## On the minimum direct gaps of crystals that contain sulfur

The table below lists the minimum direct gaps of 6 crystals that contain sulfur, which I calculated with PBE0@PBE in GPAW 26.7.0. These values rest on structures that had already been relaxed, using PBEsol rather than the present method. I have included the mean atomic mass, but it was not calculated in the same sense as the other columns. It comes from the formula alone.

```
crystal,structure,mean atomic mass (u),minimum direct gap (eV)
NaTlSb2S4,C2/m,74.89,1.7
CdS,NiAs type,72.23,2.3
Zn2SeS,P-4m2,60.45,3.5
ZrHfSO3,Pmm2,58.30,3.6
Mg2TeS,P3m1,52.07,3.0
Mg6SeS5,P3m1,32.09,4.5
```

If I compare two crystals from the table, the one with the higher mean atomic mass more often than not has the smaller minimum direct gap. I would point to Zn2SeS and Mg2TeS as a case that goes against this. Although Zn2SeS has the higher mean atomic mass (60.45 u, compared with 52.07 u), its minimum direct gap (3.5 eV) is larger than that of Mg2TeS (3.0 eV). The minimum direct gap ranges from 1.7 eV for NaTlSb2S4 up to 4.5 eV for Mg6SeS5.